The volume per atom, elastic constant C44 and shear modulus of 10 crystals that contain osmium were computed with MACE-MPA-0 in MACE 0.3.16. The table collects the results.

| crystal | volume per atom (Å³) | C44 (GPa) | shear modulus (GPa) |
|---|---|---|---|
| Ba2AlOsS6 (Fm-3m) | 21.981 | 14.42 | 18.35 |
| LiOsPb2O6 (Fm-3m) | 12.943 | 41.93 | 25.54 |
| Ca2OsH6 (Fm-3m) | 10.643 | 40.01 | 41.15 |
| CaCu3Os4O12 (Im-3) | 10.708 | 34.88 | 54.23 |
| Ca2GaOsO6 (Fm-3m) | 11.945 | 55.73 | 61.41 |
| Ba2GaOsO6 (Fm-3m) | 13.367 | 83.04 | 63.57 |
| Ba2InOsO6 (Fm-3m) | 14.550 | 65.52 | 65.38 |
| Ba2AlOsO6 (Fm-3m) | 12.781 | 98.39 | 74.22 |
| Os4GeSn3 (R3) | 16.806 | 68.23 | 75.73 |
| YOs4P12 (Im-3) | 15.549 | 91.34 | 105.66 |

The shear modulus is highest for YOs4P12 and lowest for Ba2AlOsS6. Where the elastic constant C44 is higher, the shear modulus is usually higher too.

LiOsPb2O6 and CaCu3Os4O12 go against this tendency. The elastic constant C44 of LiOsPb2O6 is higher (41.93 GPa against 34.88 GPa), yet its shear modulus is lower (25.54 GPa against 54.23 GPa). The shear modulus shows no steady trend down the group (Ba2AlOsO6 74.22 GPa, Ba2GaOsO6 63.57 GPa, Ba2InOsO6 65.38 GPa).